**Comparing minimum direct gap and electron affinity across films that contain nitrogen**

All values in the table are calculated results: the minimum direct gap and electron affinity of 8 films that contain nitrogen, obtained with PBE+D3 in GPAW. The structures we used were relaxed beforehand with a different method, PBEsol.

| crystal | crystal structure | film | minimum direct gap (eV) | electron affinity (eV) |
|---|---|---|---|---|
| Si2N2O(110) | Cmc2_1 | 9.4 Å | 3.88 | 3.01 |
| AlN(10-10) | wurtzite | 13.5 Å | 2.87 | 2.86 |
| GaAlN2(100) | Pmn2_1 | 9.4 Å | 2.49 | 3.38 |
| Si3N4(0001) | P6_3/m | 5.8 Å | 2.34 | 3.62 |
| MgGeN2(11-20) | P3m1 | 6.4 Å | 1.15 | 3.89 |
| ZnSiN2(11-20) | P3m1 | 9.1 Å | 1.12 | 3.99 |
| AlGaPN(010) | Cm | 8.7 Å | 0.89 | 3.92 |
| GaInN2(010) | Pmc2_1 | 17.5 Å | 0.55 | 4.58 |

In general, the electron affinity goes down as the minimum direct gap goes up, although not in every case. One case that goes against this is Si2N2O(110) compared with AlN(10-10). With a minimum direct gap of 3.88 eV against 2.87 eV, Si2N2O(110) has the larger minimum direct gap, but its electron affinity of 3.01 eV is larger than the 2.86 eV of AlN(10-10). Of all the crystals in the table, Si2N2O(110) has the largest minimum direct gap (3.88 eV) and GaInN2(010) the smallest (0.55 eV).